Films that contain ruthenium: surface energy and mean nearest-neighbour distance

The table below lists the surface energy and mean nearest-neighbour distance of 10 films that contain ruthenium. All values were calculated with PET-MAD-S 1.6 in UPET 0.3.1.

```
crystal         crystal structure    film  surface energy (J/m²)  mean nearest-neighbour distance (Å)
Ru2Sb2TeS(001)               P2_1  12.0 Å                  1.587                               2.4562
Ir5Ru(100)                   C2/m   4.4 Å                  2.497                               2.5779
RuWO4(100)                   Cmmm  10.2 Å                  1.736                               1.9080
BaRu2As2(101)              I4/mmm  11.8 Å                  1.360                               2.6084
LaPdRuSn2(100)              I-4m2   4.5 Å                  0.944                               2.5502
ZnIrRuSn(110)                P4mm   8.8 Å                  1.513                               2.6222
TiNbRu2(110)              Heusler   8.7 Å                  2.372                               2.6181
Al2Ru(110)                 I4/mmm   8.8 Å                  1.913                               2.5455
Ta2NbRu3(110)              P4/mmm   6.4 Å                  2.604                               2.6440
Mg3Ru2(001)                P4_132   6.9 Å                  1.560                               2.6051
```

Of all the crystals in the table, Ta2NbRu3(110) has the largest mean nearest-neighbour distance, 2.6440 Å, and RuWO4(100) has the smallest, 1.9080 Å. The mean nearest-neighbour distance does not follow the surface energy in any clear way for these crystals.